**Computed density of states near the Fermi level, lattice parameter a and density, crystals of space group I4mm that contain nitrogen**

Below are density of states near the Fermi level, lattice parameter a and density of 10 crystals of space group I4mm that contain nitrogen. All values come from r2SCAN calculations run in VASP 6.6.1.

| crystal | DOS within 0.2 eV of the Fermi level (states/eV per atom) | a (Å) | density (g/cm³) |
|---|---|---|---|
| ZrTiMoN3 | 0.464 | 3.1118 | 7.18 |
| HfTiSnN3 | 0.343 | 3.1501 | 9.16 |
| Ti3NbMoN5 | 0.472 | 3.0333 | 6.74 |
| ZrTiNbN3 | 0.398 | 3.1302 | 6.96 |
| Nb3RuCN2 | 0.535 | 4.3845 | 8.45 |
| TaNb2CN2 | 0.400 | 3.1352 | 10.26 |
| ZrTi3NbN5 | 0.372 | 3.0859 | 6.36 |
| HfTi3NbN5 | 0.361 | 3.0712 | 7.85 |
| Nb2VCN2 | 0.449 | 3.1177 | 7.29 |
| ZrTi2CN2 | 0.327 | 3.1092 | 5.85 |

The lattice parameter a ranges from 3.0333 Å for Ti3NbMoN5 to 4.3845 Å for Nb3RuCN2. The lattice parameter a and the density tend to rise together, with some exceptions. ZrTiNbN3 and HfTi3NbN5 run against this: ZrTiNbN3 has the larger lattice parameter a (3.1302 Å against 3.0712 Å), yet its density is lower, 6.96 g/cm³ against 7.85 g/cm³.